Using VASP with PBE, we computed the net spin moment per atom and volume per atom of 15 crystals of space group P-62m. The results are listed in the table. The column with the mean atomic mass was added from the formulas and was not an output of the calculations. The volumes from PBE were likely slightly too large, which would make the densities slightly too low.

```
crystal       net moment per atom (μB)  mean atomic mass (u)  volume per atom (Å³)
Mn10Si3Ge3                         1.6                 53.22                 13.02
Co9Rh2Ir                           1.4                 77.37                 11.98
Mn6Ga5Si2                          1.1                 56.49                 15.26
MnPtGe                             1.1                107.55                 15.50
MnCoAs                             1.1                 62.93                 12.87
Mn4P2C                             1.0                 41.96                 10.88
LuMn2Ga2Ni                         0.9                 80.50                 15.93
ScFeGe                             0.6                 57.81                 16.04
LaMg4Fe                            0.4                 48.66                 23.30
Mn3Zn9B5                           0.3                 47.49                 11.52
TaCrCo2B2                          0.3                 62.07                 10.09
NbMnSi                             0.2                 58.64                 13.79
Co3Cu6Pt3B5                        0.0                 70.43                 10.71
La2Zn3Ni3Si3                       0.0                 66.75                 17.48
LaGa2Ni3                           0.0                 75.74                 16.07
```

LaMg4Fe came out with the largest volume per atom, 23.30 Å³, and TaCrCo2B2 with the smallest volume per atom, 10.09 Å³. The volume per atom and the mean atomic mass did not appear to be related in any clear way. The 3 crystals that contain lanthanum had a mean volume per atom of 18.95 Å³, while the mean for the remaining crystals was 13.13 Å³.